Calculated maximum zone-centre phonon frequency without LO shift, mean nearest-neighbour distance, c-axis phonon-limited resistivity at 300 K and elastic constant C13 of crystals of four elements

For 10 crystals of four elements, we calculated maximum zone-centre phonon frequency without LO shift, mean nearest-neighbour distance, c-axis phonon-limited resistivity at 300 K and elastic constant C13 with PBEsol, using the unnamed code. The results are given in the following table.

| crystal | structure | max. phonon at Γ, no LO shift (cm⁻¹) | mean nearest-neighbour distance (Å) | c-axis phonon-limited resistivity at 300 K (μΩ cm) | C13 (GPa) |
|---|---|---|---|---|---|
| NbAlCuRh | P4mm | 320.15 | 2.59 | 31.53 | 148.11 |
| Al3NiPtIr | P4mm | 402.90 | 2.55 | 14.53 | 186.58 |
| ZrHf2NbN4 | I-4m2 | 551.52 | 2.22 | 34.38 | 112.37 |
| TaMoCS | P3m1 | 585.70 | 2.29 | 33.41 | 162.28 |
| Zr2NbCN2 | P3m1 | 613.93 | 2.24 | 22.91 | 186.80 |
| ZrHf2WN4 | P3m1 | 618.26 | 2.19 | 67.67 | 192.35 |
| ZrHf2C2N | P-3m1 | 643.08 | 2.28 | 15.53 | 131.24 |
| Hf2NbAlN4 | I-4m2 | 657.67 | 2.10 | 79.40 | 121.39 |
| Nb2V2CN3 | P3m1 | 679.11 | 2.11 | 411.64 | 163.67 |
| TiAlMoC | P6_3mc | 692.13 | 2.26 | 64.08 | 106.72 |

There is a general tendency for the c-axis phonon-limited resistivity at 300 K to be lower in crystals whose mean nearest-neighbour distance is larger. Against this trend, NbAlCuRh has a larger mean nearest-neighbour distance than ZrHf2C2N (2.59 Å versus 2.28 Å), and still the c-axis phonon-limited resistivity at 300 K of NbAlCuRh is higher: 31.53 μΩ cm against 15.53 μΩ cm. A further exception appears for TaMoCS and Zr2NbCN2. Here TaMoCS has a larger mean nearest-neighbour distance, 2.29 Å compared with 2.24 Å, but a c-axis phonon-limited resistivity at 300 K that is higher, 33.41 μΩ cm compared with 22.91 μΩ cm.